**Mean nearest-neighbour distance, maximum atomic spin moment and formation energy of crystals of space group P-4m2**

I run PBE calculations in VASP 6.6.1 for 10 crystals of space group P-4m2, and the table shows the resulting mean nearest-neighbour distance, maximum atomic spin moment and formation energy.

| crystal | mean nearest-neighbour distance (Å) | max. spin moment of an atom (μB) | formation energy (eV/atom) |
|---|---|---|---|
| DyLuPt2Bi2 | 2.9000 | 4.62 | −0.982 |
| Na2MnZnBi2 | 3.0129 | 3.90 | −0.146 |
| MnFeNi3Pt3 | 2.6017 | 3.65 | −0.242 |
| Mn3Fe2Pt3 | 2.6595 | 3.48 | −0.100 |
| Fe2Ni3Au3 | 2.6397 | 3.06 | 0.094 |
| FeCoNi3Pt3 | 2.6014 | 3.03 | −0.118 |
| Fe2Co3Ni3 | 2.4871 | 2.76 | −0.048 |
| FeCo3Ni3Ru | 2.5049 | 2.74 | 0.054 |
| TiAl2GaSb4 | 2.7041 | 0.85 | −0.032 |
| Hf2TiTaO8 | 2.0222 | 0.55 | −3.077 |

The mean nearest-neighbour distance is largest for Na2MnZnBi2, at 3.0129 Å, and smallest for Hf2TiTaO8, at 2.0222 Å. Crystals with a larger maximum atomic spin moment mostly have a larger mean nearest-neighbour distance as well, though not without exception. MnFeNi3Pt3 and TiAl2GaSb4 go against this: MnFeNi3Pt3 has the larger maximum atomic spin moment (3.65 μB against 0.85 μB), yet its mean nearest-neighbour distance is smaller, 2.6017 Å against 2.7041 Å.